## Computed band gap and effective hole mass of crystals that contain platinum

The table lists the band gap and effective hole mass of 7 crystals that contain platinum, calculated at the AM05 level with SIESTA 5.4.2. The crystal structures entering these calculations had been optimized with r2SCAN.

| crystal | structure | band gap (eV) | hole mass (mₑ) |
|---|---|---|---|
| Ti4PdPt3Sn4 | P-43m | 0.73 | 0.8 |
| Ti4PdPt3Si2Sn2 | Cmm2 | 0.77 | 0.8 |
| Ti4PdPt3SiSn3 | R3m | 0.74 | 0.8 |
| Ti4PdPt3Si4 | P-43m | 0.85 | 0.8 |
| Ti4PdPt3Si3Sn | R3m | 0.80 | 0.8 |
| Ti2Pt2SiGe | R3m | 0.86 | 0.7 |
| ZrPtGe | half-Heusler | 1.22 | 0.4 |

The data indicate an inverse tendency: where the band gap is larger, the effective hole mass is mostly smaller. Averaged over the 4 crystals that contain tin, the band gap is 0.76 eV. The other crystals average 0.98 eV.